Listed are 17 crystals that contain fluorine with their formation energy and net spin moment per atom, each calculated with PBE+U in VASP 6.6.1.

| crystal | formation energy (eV/atom) | net moment per atom (μB) |
|---|---|---|
| BaLu2MnF10 (I4/mmm) | -4.115 | 0.357 |
| Li2CrF5 (C2/c) | -3.145 | 0.375 |
| Li6VCr2F18 (P-3m1) | -2.999 | 0.185 |
| Sr3Fe2O5F2 (I4/mmm) | -2.853 | 0.000 |
| CaFeHgF6 (P-31c) | -2.767 | 0.000 |
| V2AgF8 (P2_1/c) | -2.735 | 0.273 |
| K2CoNiF6 (Fm-3m) | -2.678 | 0.100 |
| BaNi2AgF7 (Imma) | -2.626 | 0.000 |
| K2MnAgF6 (Fm-3m) | -2.618 | 0.400 |
| Rb2LiCo3F12 (C2/m) | -2.580 | 0.222 |
| V5NiO9F3 (Cm) | -2.493 | 0.444 |
| CsRb2Ni2F9 (P6_3/mmc) | -2.458 | 0.429 |
| TiV2Ag6F18 (P1) | -2.410 | 0.074 |
| Tl3FeF6 (Fm-3m) | -2.296 | 0.000 |
| ZnCoAgF6 (P-31c) | -2.065 | 0.444 |
| NiCu2AgF7 (P-1) | -1.858 | 0.091 |
| RbFe4O5F (C2/m) | -1.496 | 0.000 |

The formation energy hardly separates CaFeHgF6 from V2AgF8, at -2.767 eV/atom and -2.735 eV/atom, while the net spin moment per atom does, at 0.000 μB and 0.273 μB. No clear relation between formation energy and net spin moment per atom emerges from the table. The 4 crystals that contain iron have a mean net spin moment per atom of 0.000 μB, the others one of 0.261 μB.